Here we collect calculated values of the distance to the site's neighbours and change in volume per atom for 13 point defects in crystals that contain indium. Every value comes from PBEsol calculations run in Quantum ESPRESSO 7.5.

```
crystal     crystal structure                                           defect  mean distance to neighbours (Å)  change in volume (%)
Al5InN6                  P3m1                       Ge-doped, cell of 48 atoms                           1.8780                  −1.2
In2CuAgTe4                I-4                       Ge-doped, cell of 32 atoms                           2.7720                  −0.6
MgAlInO4                 Imma                       Co-doped, cell of 28 atoms                           1.9646                  −0.3
In7Pt3                  Im-3m                                         7.14% Hg                           2.8224                   0.1
KInSn            half-Heusler                       Hg-doped, cell of 24 atoms                           3.1433                   0.4
AlInS3                    R32                       Zn-doped, cell of 30 atoms                           2.5340                   0.5
InAlN2                   P3m1  5.56% O, +1% biaxial strain in the (0001) plane                           2.0941                   0.5
AlIn5N6                  P3m1                        O-doped, cell of 36 atoms                           2.2018                   0.5
YSc2InN4                 Pmm2   12.5% C, +2% biaxial strain in the (001) plane                           2.3544                   0.6
Sc3InN4                 Pm-3m                                          12.5% C                           2.2763                   1.2
In3As2P                  P3m1                        S-doped, cell of 24 atoms                           2.6562                   1.3
In5SbP4                 I-4m2                                            25% S                           2.6131                   2.5
InN                  wurtzite                                           25% Si                           2.5835                  13.9
```

In this table there is no clear relation between the change in volume per atom and the distance to the site's neighbours. The mean distance to the site's neighbours is 2.1345 Å among the 5 crystals that contain aluminium and 2.6526 Å among those that do not. For the distance to the site's neighbours, the extremes are Hg-doped KInSn (3.1433 Å) and Ge-doped Al5InN6 (1.8780 Å), the former being the largest and the latter the smallest.